This memo covers 13 crystals that contain nitrogen. Their effective hole mass, effective electron mass and band gap were calculated with SIESTA using LDA, and the results are tabulated below. All structures were first relaxed at the rev-vdW-DF2 level. Mean atomic mass is included for reference. It is set by the formula and is not a calculated quantity. With LDA, calculated band gaps tend to fall below measured values.

```
crystal           hole mass (mₑ)  mean atomic mass (u)  electron mass (mₑ)  band gap (eV)
AlB3AsN3 (Imm2)             0.53                  22.0                 0.6           0.97
ScB7N8 (Cmm2)               2.01                  14.5                 0.8           1.54
Al2PN (P-6m2)               1.24                  24.7                 0.2           0.36
AlB5P3N3 (P-6m2)            0.19                  18.0                 0.3           0.55
B2SbN3 (C2/m)               0.94                  30.9                 0.6           0.57
AlB3P2N2 (P3m1)             1.12                  18.7                 0.3           0.62
AlB5P2N4 (P3m1)             0.49                  16.6                 0.8           0.73
AlB3PN3 (Imm2)              0.54                  16.6                 0.5           1.04
AlB3SbN3 (Imm2)             0.50                  27.9                 0.6           0.63
InB7N8 (Cmm2)               0.71                  18.9                 0.7           2.50
B5SbN6 (Cm)                 1.21                  21.7                 1.1           2.76
GaB3P2N2 (P3m1)             0.96                  24.0                 0.3           0.62
GaB5P3N3 (P-6m2)            0.18                  21.6                 0.3           0.59
```

- For effective hole mass, the extremes are ScB7N8 at 2.01 mₑ and GaB5P3N3 at 0.18 mₑ, the former being the largest and the latter the smallest in the table.
- The effective hole mass and the band gap do not appear to be related in any consistent way here.
- Where a single element is exchanged for its heavier group neighbour, the effective hole mass goes down at each step (AlB3PN3 0.54 mₑ, AlB3AsN3 0.53 mₑ, AlB3SbN3 0.50 mₑ).